Here are 6 crystals of two elements with their Debye temperature, shear modulus and density of states near the Fermi level. Every value comes from an optPBE-vdW calculation run in VASP.

| crystal | elastic Debye temperature (K) | shear modulus (GPa) | DOS within 0.2 eV of the Fermi level (states/eV per atom) |
|---|---|---|---|
| Mn2Al (I4/mmm) | 637.65 | 125 | 0.96 |
| MnAl2 (P4/mmm) | 567.39 | 71 | 0.53 |
| Ge3C (P-4m2) | 429.57 | 62 | 0.10 |
| MnGa2 (P4/mmm) | 393.59 | 60 | 0.46 |
| CdO (rock salt) | 340.08 | 46 | 0.27 |
| MnIn2 (P4/mmm) | 263.65 | 36 | 0.64 |

No crystal in the table exceeds the shear modulus of Mn2Al, at 125 GPa, and none falls below that of MnIn2, at 36 GPa. Put the crystals in order of Debye temperature, and they are also in order of shear modulus, with no exceptions. The series MnAl2 71 GPa, MnGa2 60 GPa, MnIn2 36 GPa changes just one element, moving down a group, and the shear modulus decreases at every step.